Below are 12 single layers with their ionisation energy and band gap, all computed with PBE0@PBE using GPAW 26.7.0. Structures were relaxed beforehand with PBE+D3(BJ).

| crystal | ionisation energy (eV) | band gap (eV) |
|---|---|---|
| As2Se3 | 5.77 | 1.9 |
| SiGeP2 | 6.37 | 3.1 |
| As2Te3 | 5.33 | 1.7 |
| LiIO4 | 10.21 | 5.4 |
| PbI2 | 7.22 | 4.0 |
| Zr2Se3S | 6.48 | 2.0 |
| YIO | 7.25 | 5.3 |
| Sb2Te3 | 5.38 | 1.8 |
| GaS | 7.21 | 4.0 |
| WS2 | 6.27 | 3.1 |
| WSe2 | 5.70 | 2.9 |
| ZrHf2S6 | 7.23 | 2.7 |

In this table, a higher ionisation energy usually comes with a larger band gap. An exception: ZrHf2S6 has a higher ionisation energy than SiGeP2 (7.23 eV against 6.37 eV), yet its band gap is smaller (2.7 eV against 3.1 eV). Of all entries, LiIO4 reaches the largest band gap, 5.4 eV, while As2Te3 has the smallest band gap, 1.7 eV. Crystals that contain iodine (3 in the table) average 4.9 eV in band gap, while the others average 2.6 eV.